Crystals of space group Fm-3m that contain oxygen: calculated density and mean nearest-neighbour distance

For 6 crystals of space group Fm-3m that contain oxygen, the density and mean nearest-neighbour distance were calculated with rigid-ion Morse, using LAMMPS 22 Jul 2025. The results are given in the following table. The column for the mean atomic mass was determined by the formula of each compound, not by the calculations.

| crystal | density (g/cm³) | mean atomic mass (u) | mean nearest-neighbour distance (Å) |
|---|---|---|---|
| Ba2ZrGeO6 | 6.705 | 53 | 2.1369 |
| Sr6SnO8 | 4.872 | 51 | 2.3224 |
| BaCaZr2O6 | 5.250 | 46 | 2.2534 |
| BaSrTi2O6 | 5.552 | 42 | 2.1465 |
| BaCaTi2O6 | 5.042 | 37 | 2.1288 |
| Ca2ZrTiO6 | 4.140 | 32 | 2.1177 |

Crystals with a larger mean nearest-neighbour distance generally also had a higher mean atomic mass. This did not hold for BaCaZr2O6 and Ba2ZrGeO6. The mean nearest-neighbour distance of BaCaZr2O6, 2.2534 Å, exceeded that of Ba2ZrGeO6, 2.1369 Å, but the mean atomic mass of BaCaZr2O6 was lower, at 46 u against 53 u. The largest mean nearest-neighbour distance in the table was found for Sr6SnO8 (2.3224 Å), the smallest for Ca2ZrTiO6 (2.1177 Å). For Ba2ZrGeO6 and BaCaTi2O6, the mean nearest-neighbour distance nearly coincided (2.1369 Å against 2.1288 Å), but the mean atomic mass did not (53 u against 37 u).